**Band gap, ionisation energy and electron affinity of films with (110) faces**

So we have 6 films with (110) faces. For each, the table shows the band gap, ionisation energy and electron affinity, calculated with PBEsol+D3. The code was GPAW 26.7.0. Structures first, then these numbers. The structures were relaxed with r2SCAN.

```
crystal       crystal structure    film  band gap (eV)  ionisation energy (eV)  electron affinity (eV)
TlBi(110)           zinc blende   4.8 Å          0.462                     4.1                     3.7
AlSb(110)           zinc blende  13.2 Å          0.698                     4.9                     4.2
AlP(110)            zinc blende   9.7 Å          1.006                     5.6                     4.6
CaC2(110)                I4/mmm  10.8 Å          1.387                     5.0                     3.6
GaAgSe2(110)              I-42d   8.4 Å          1.401                     5.7                     4.3
Li2SiO3(110)             Cmc2_1   9.3 Å          4.315                     5.7                     1.3
```

Now compare the band gap with the ionisation energy. A larger band gap mostly comes with a higher ionisation energy. But look at CaC2(110) and AlP(110). CaC2(110) has the larger band gap, 1.387 eV against 1.006 eV. Yet its ionisation energy is lower: 5.0 eV against 5.6 eV. For the band gap, the two ends are Li2SiO3(110) at 4.315 eV and TlBi(110) at 0.462 eV.